**Calculated gap between filled and empty levels and defect formation energy of point defects in crystals that contain indium**

We calculated the gap between filled and empty levels and defect formation energy of 8 point defects in crystals that contain indium with PBE+D3(BJ), using GPAW, and the results are listed below.

| crystal | crystal structure | defect | gap between filled and empty levels (eV) | defect formation energy (eV) |
|---|---|---|---|---|
| Ga3InS4 | P3m1 | S vacancy (site 3 of 4), cell of 31 atoms | 0.497 | 3.233 |
| Ga3InSe4 | P3m1 | Se vacancy (site 4 of 4), cell of 31 atoms | 0.263 | 3.045 |
| GaInTe2 | P-6m2 | In vacancy, cell of 31 atoms | 0.000 | 1.855 |
| InSe | P6_3/mmc | Se vacancy, +1.5% biaxial strain in the (0001) plane, cell of 31 atoms | 0.316 | 1.549 |
| Ga2In2SeS3 | P3m1 | S interstitial, cell of 33 atoms | 0.842 | 1.406 |
| Ga2In2TeSeS2 | P31m | S-on-In antisite (next to 1 In, 1 Se and 2 Te), cell of 24 atoms | 0.000 | 1.122 |
| GaIn3Se3S | P3m1 | In-on-Ga antisite, cell of 32 atoms | 0.433 | 0.082 |
| In4Se3S | P3m1 | S-on-Se antisite (site 2 of 3), cell of 32 atoms | 0.438 | -0.239 |

The S vacancy in Ga3InS4 comes out on top in defect formation energy, at 3.233 eV, while the S-on-Se antisite in In4Se3S sits at the bottom with -0.239 eV. In this table there is no clear relation between defect formation energy and gap between filled and empty levels.